The table below lists the minimum optical phonon frequency and lattice parameter a of 11 crystals of space group Im-3m. All values were calculated with SevenNet-l3i5 in SevenNet.

```
crystal  min. optical phonon at Γ (cm⁻¹)  a (Å)
Rh3Ru5                            -115.5  6.073
Ti3Ni5                            -108.6  5.844
Ni3Ru5                            -100.2  5.883
Co7Ru                              -97.9  5.623
Cu3Ru5                             -96.5  5.976
Ni7Ru                              -91.0  5.634
Ti3Co5                             -69.3  5.813
Fe7Ru                               19.8  5.710
Al7Pd3                              52.5  8.803
Fe5Mo3                              79.2  5.859
RuW7                               102.4  6.359
```

The minimum optical phonon frequency spans a range from -115.5 cm⁻¹ for Rh3Ru5 up to 102.4 cm⁻¹ for RuW7, which mark the lowest and highest values in the set. There is no clear trend linking the minimum optical phonon frequency to the lattice parameter a in this set. A mean minimum optical phonon frequency of -99.9 cm⁻¹ is found for the 3 crystals that contain nickel, against -15.7 cm⁻¹ for the remaining ones. In the phonon table, a negative frequency stands for an imaginary one. An imaginary frequency means the structure is not stable in this form.